## Computed effective electron mass, density, minimum direct gap and volume per atom for crystals of two elements

The 13 crystals of two elements in the table below were treated with HSE06 in VASP 6.6.1, and their calculated effective electron mass, density, minimum direct gap and volume per atom are listed.

| crystal | structure | electron mass (mₑ) | density (g/cm³) | minimum direct gap (eV) | volume per atom (Å³) |
|---|---|---|---|---|---|
| ZnO | rock salt | 0.2 | 6.865 | 3.9 | 9.842 |
| ZnO | wurtzite | 0.2 | 5.614 | 2.5 | 12.035 |
| Nb2O5 | C2/m | 0.6 | 4.553 | 4.5 | 13.850 |
| SiO2 | P2_1 | 0.6 | 2.134 | 7.4 | 15.586 |
| La2O3 | P-3m1 | 1.0 | 6.634 | 5.4 | 16.311 |
| SiO2 | P6_3/mmc | 0.6 | 1.973 | 7.2 | 16.857 |
| SrO | rock salt | 0.5 | 4.992 | 4.9 | 17.233 |
| Ta2O5 | C2/m | 0.7 | 5.809 | 4.9 | 18.045 |
| CdS | wurtzite | 0.2 | 4.693 | 2.2 | 25.561 |
| Li2Se | Pn-3m | 0.4 | 1.866 | 3.7 | 27.539 |
| ZnTe | zinc blende | 0.1 | 5.527 | 2.2 | 28.990 |
| SnS2 | I-42d | 0.4 | 3.405 | 3.1 | 29.718 |
| CdTe | wurtzite | 0.1 | 5.638 | 1.5 | 35.347 |

The largest minimum direct gap in the table is that of SiO2 (P2_1) (7.4 eV), and the smallest is that of CdTe (1.5 eV). Broadly speaking, the minimum direct gap follows the effective electron mass: where one is larger, the other is usually larger.

La2O3 and SiO2 (P2_1) depart from this pattern: with 1.0 mₑ against 0.6 mₑ, La2O3 has the larger effective electron mass, yet its minimum direct gap of 5.4 eV is smaller than the 7.4 eV found for SiO2 (P2_1). Of the crystals in the table, 8 contain oxygen. Their mean minimum direct gap is 5.1 eV, whereas the remaining crystals average 2.5 eV.